We calculated the minimum optical phonon frequency and shear modulus of 7 crystals of space group P2_1 with MACE-MPA-0. The calculations were run in MACE, and the results are collected in the table below.

| crystal | min. optical phonon at Γ (cm⁻¹) | shear modulus (GPa) |
|---|---|---|
| CsSbH2O4 | 32.02 | 7.40 |
| CrAlCuSb | 71.46 | 19.10 |
| Ni4Si3Ge | 98.24 | 69.58 |
| TaVO4 | 102.59 | 80.86 |
| CrMoSiGe | 106.06 | 92.02 |
| LuNbO4 | 108.71 | 79.91 |
| CoRuSi2 | 135.03 | 119.59 |

Of the crystals listed, CoRuSi2 has the highest minimum optical phonon frequency, at 135.03 cm⁻¹, and CsSbH2O4 has the lowest minimum optical phonon frequency, at 32.02 cm⁻¹. Broadly, the shear modulus follows the minimum optical phonon frequency: a higher minimum optical phonon frequency mostly goes with a higher shear modulus. LuNbO4 and TaVO4 show an exception. The minimum optical phonon frequency is higher for LuNbO4 (108.71 cm⁻¹, against 102.59 cm⁻¹ for TaVO4), yet the shear modulus of LuNbO4 is lower: 79.91 GPa against 80.86 GPa. The 3 crystals that contain silicon have a mean minimum optical phonon frequency of 113.11 cm⁻¹. For the others the mean is 78.69 cm⁻¹.